Debye temperature and basal-plane product of resistivity and mean free path of crystals of space group P4mm

For 6 crystals of space group P4mm, the Debye temperature and basal-plane product of resistivity and mean free path given below were calculated with r2SCAN, using the unnamed code.

| crystal | elastic Debye temperature (K) | basal-plane product of resistivity and mean free path (×10⁻¹⁶ Ω m²) |
|---|---|---|
| PtRhIr2 | 400.0 | 4.3 |
| WMoSi2Ge2 | 588.0 | 63.5 |
| CuPtIrRu | 402.6 | 6.9 |
| TiTaAlRu | 345.8 | 7.0 |
| TiMoGe2 | 449.0 | 8.9 |
| TaWSi2Ge2 | 523.2 | 17.1 |

WMoSi2Ge2 has the highest Debye temperature in the table, 588.0 K. The lowest value, 345.8 K, belongs to TiTaAlRu. A higher Debye temperature tends to accompany a larger basal-plane product of resistivity and mean free path, though not in every case. Although PtRhIr2 has a higher Debye temperature than TiTaAlRu (400.0 K and 345.8 K), its basal-plane product of resistivity and mean free path of 4.3 ×10⁻¹⁶ Ω m² is smaller than the 7.0 ×10⁻¹⁶ Ω m² of TiTaAlRu. Averaged over the 3 crystals that contain germanium, the Debye temperature is 520.1 K. Over the other crystals it is 382.8 K.